Computed effective hole mass, effective electron mass, density and band gap for a set of crystals that contain arsenic

The table below lists the effective hole mass, effective electron mass, density and band gap of 6 crystals that contain arsenic, calculated with PBE+D2 in Quantum ESPRESSO 7.5.

```
crystal,hole mass (mₑ),electron mass (mₑ),density (g/cm³),band gap (eV)
KSr2AsCl2 (P-6m2),0.7,0.269,3.1,0.593
Al3As2P (P3m1),0.3,0.322,3.3,1.328
Al4As3P (P-43m),0.3,0.300,3.4,1.296
KSr2AsBr2 (P-6m2),0.7,0.231,3.6,0.625
Al3SbAs2 (P3m1),0.2,0.329,4.0,0.728
BAs (zinc blende),0.2,0.302,5.2,1.204
```

On the whole, the density tends to fall as the effective hole mass rises. The tendency does not hold for KSr2AsBr2 and Al3As2P. The effective hole mass is 0.7 mₑ for KSr2AsBr2 and 0.3 mₑ for Al3As2P, while the density is 3.6 g/cm³ and 3.3 g/cm³ respectively, so the density of KSr2AsBr2 is higher. The highest density in the table belongs to BAs, at 5.2 g/cm³, and the lowest to KSr2AsCl2, at 3.1 g/cm³.